A table of maximum atomic spin moment and gap between filled and empty levels for point defects in crystals that contain chlorine

For 6 point defects in crystals that contain chlorine, we calculate the maximum atomic spin moment and gap between filled and empty levels with r2SCAN+D3(BJ), running the calculations in the unnamed code, and collect the results in the table below. All calculations start from crystal structures that PBE+D3(BJ) has already relaxed.

```
crystal       crystal structure                                                               defect  max. spin moment of an atom (μB)  gap between filled and empty levels (eV)
Nb2Br5Cl3                    Cm                           Cl vacancy (site 2 of 3), cell of 29 atoms                              0.15                                       0.0
Zr2TiSnN4Cl4               Fmm2                                           Sb-doped, cell of 36 atoms                              0.11                                       0.1
Ta2Br5Cl3                    Cm                           Br vacancy (site 2 of 3), cell of 29 atoms                              0.27                                       0.2
HfNCl                      R-3m  C-doped, +1.6% biaxial strain in the (0001) plane, cell of 24 atoms                              0.42                                       0.8
VBrCl                        Cm                                         Br vacancy, cell of 35 atoms                              2.51                                       1.2
Cd2BrCl3                   P3m1                                            O-doped, cell of 24 atoms                              0.86                                       1.2
```

Where the maximum atomic spin moment is larger, the gap between filled and empty levels tends to be larger too. Compare the Cl vacancy in Nb2Br5Cl3 with Sb-doped Zr2TiSnN4Cl4. The maximum atomic spin moment is larger for the Cl vacancy in Nb2Br5Cl3, 0.15 μB against 0.11 μB, and still the gap between filled and empty levels of the Cl vacancy in Nb2Br5Cl3 is smaller: 0.0 eV against 0.1 eV.